# Calculated work function and density of states near the Fermi level of films with (001) faces

Calculated values of the work function and density of states near the Fermi level are presented for 11 films with (001) faces. The calculations were carried out with GPAW at the PBEsol level. The calculations employ structures relaxed in advance with r2SCAN.

| crystal | crystal structure | film | work function (eV) | DOS within 0.2 eV of the Fermi level (states/eV per atom) |
|---|---|---|---|---|
| YS(001) | rock salt | 10.9 Å | 2.61 | 0.51 |
| MnAl12(001) | Im-3 | 11.1 Å | 3.98 | 0.40 |
| Ta8Au(001) | I4/mmm | 6.8 Å | 4.13 | 1.14 |
| YSb(001) | rock salt | 15.3 Å | 4.14 | 0.12 |
| PtSn4(001) | Ccce | 9.6 Å | 4.26 | 0.54 |
| VC(001) | rock salt | 22.6 Å | 4.37 | 0.56 |
| TaAg(001) | P4/nmm | 6.0 Å | 4.72 | 2.11 |
| Ti2NbWO8(001) | Immm | 3.4 Å | 4.90 | 0.66 |
| PdSe2(001) | Pa-3 | 12.5 Å | 5.06 | 0.43 |
| GaP(001) | rock salt | 5.1 Å | 5.29 | 0.64 |
| Au8Pt(001) | I4/mmm | 4.1 Å | 5.32 | 0.34 |

Values of the work function range from 2.61 eV for YS(001) to 5.32 eV for Au8Pt(001). Within this set, the density of states near the Fermi level shows no evident dependence on the work function. The work function of Ta8Au(001) (4.13 eV) is very close to that of YSb(001) (4.14 eV), whereas their densities of states near the Fermi level are distinctly different, at 1.14 states/eV per atom and 0.12 states/eV per atom respectively.